**Calculated band gap, formation energy and mean nearest-neighbour distance, crystals of space group Cmc2_1**

Below: band gap, formation energy and mean nearest-neighbour distance for 8 crystals of space group Cmc2_1, as calculated with LDA in CP2K.

```
crystal,band gap (eV),formation energy (eV/atom),mean nearest-neighbour distance (Å)
Si5C,0.0,0.2981,2.055
Si3SnC2,0.0,0.3374,2.001
Si5Sn,0.3,0.1929,2.361
Ag2SiTe3,0.5,0.0046,2.572
GaInSeS2,1.2,-0.6958,2.345
Ti2N2O,2.1,-2.1231,1.827
MgZrTiO5,3.3,-3.3855,1.932
Al2O3,4.3,-3.2070,1.711
```

Averaged over the 3 crystals that contain oxygen, the band gap was 3.2 eV, against 0.4 eV for the rest. Crystals with a larger band gap mostly had a lower formation energy. One case ran the other way: Al2O3, with the larger band gap (4.3 eV against 3.3 eV for MgZrTiO5), had a formation energy of -3.2070 eV/atom, higher than the -3.3855 eV/atom of MgZrTiO5.

Calculated with LDA, band gaps tend to fall below measured ones.